Density and minimum optical phonon frequency in a set of crystals that contain oxygen

Listed below are 17 crystals that contain oxygen together with their density and minimum optical phonon frequency, as obtained from calculations with MACE-MPA-0+D3(BJ) in MACE. Mean atomic masses are also listed. They follow from the formula of each crystal rather than from the calculations.

| crystal | structure | density (g/cm³) | mean atomic mass (u) | min. optical phonon at Γ (cm⁻¹) |
|---|---|---|---|---|
| ZnAl4CdO8 | F-43m | 4.875 | 29.6 | 156.3 |
| CdCu2SnO4 | C2/m | 6.119 | 52.8 | 70.5 |
| LiYO2 | I4_1/amd | 4.291 | 32.0 | 52.1 |
| GeSnO3 | R32 | 6.323 | 47.9 | 26.8 |
| Bi4S3O3 | C2 | 8.113 | 98.0 | 22.9 |
| HfTiPb2O6 | Amm2 | 9.025 | 73.7 | 17.4 |
| MgGeO3 | Pnma | 5.163 | 29.0 | −38.3 |
| CoAgO2 | R-3m | 7.700 | 49.7 | −48.6 |
| CaSO4 | F-43m | 1.482 | 22.7 | −66.1 |
| ZrTiPb2O6 | Amm2 | 7.776 | 64.9 | −67.4 |
| KNbWO6 | Imma | 4.812 | 45.8 | −88.2 |
| NaTaSO2 | P4/mmm | 5.753 | 53.6 | −93.3 |
| SnSiO4 | C2/c | 3.235 | 35.1 | −141.1 |
| CaTaVO6 | F-43m | 5.343 | 40.9 | −149.1 |
| NaZr2BiO6 | P4/mmm | 5.965 | 51.0 | −174.2 |
| Ti2InAgO6 | I-42m | 6.146 | 41.4 | −192.7 |
| ScTa2AgO7 | P4/mmm | 6.762 | 57.0 | −277.3 |

Of all crystals listed, ZnAl4CdO8 shows the highest minimum optical phonon frequency (156.3 cm⁻¹). At the other end of the range stands ScTa2AgO7, with −277.3 cm⁻¹. Comparing the columns for mean atomic mass and minimum optical phonon frequency reveals no consistent trend. Where the table lists a negative phonon frequency, this should be read as an imaginary frequency, and the structure in this form is accordingly not stable.